Calculated substitution energy and distance to the site's neighbours for point defects in crystals that contain tin

Each row is one of 11 point defects in crystals that contain tin. The columns give substitution energy and distance to the site's neighbours. Every value was calculated with SevenNet-0, using SevenNet 0.13.0.

```
crystal     crystal structure                            defect  substitution energy (eV)  mean distance to neighbours (Å)
Cs2SnCl6                Fm-3m        Rb-doped, cell of 36 atoms                       0.2                            3.761
Nb3Sn                   Pm-3n        Ta-doped, cell of 32 atoms                       0.1                            3.096
Mg2SnPb3S6               P3m1        Sb-doped, cell of 36 atoms                       1.7                            3.081
MgRuSn4                I4/mcm        Pt-doped, cell of 24 atoms                      -0.7                            2.909
Ir5Sn7                   I4mm        Pt-doped, cell of 36 atoms                      -0.5                            2.814
CoSn2                  I4/mcm        Rh-doped, cell of 24 atoms                      -1.0                            2.796
SrSnF4                   R-3m         S-doped, cell of 24 atoms                       3.7                            2.734
Cu2ZnSnS4                 I-4        Na-doped, cell of 32 atoms                       0.1                            2.604
SnSO                    P2_13         F-doped, cell of 48 atoms                      -0.8                            2.359
SnS2                        –  O-doped, sheet, cell of 36 atoms                      -1.4                            2.175
SnO2                     Pa-3        Te-doped, cell of 24 atoms                       2.4                            2.175
```

The substitution energy and the distance to the site's neighbours show no clear relation in this table.

Defects are treated as neutral. The reference for exchanged atoms is the pure elements.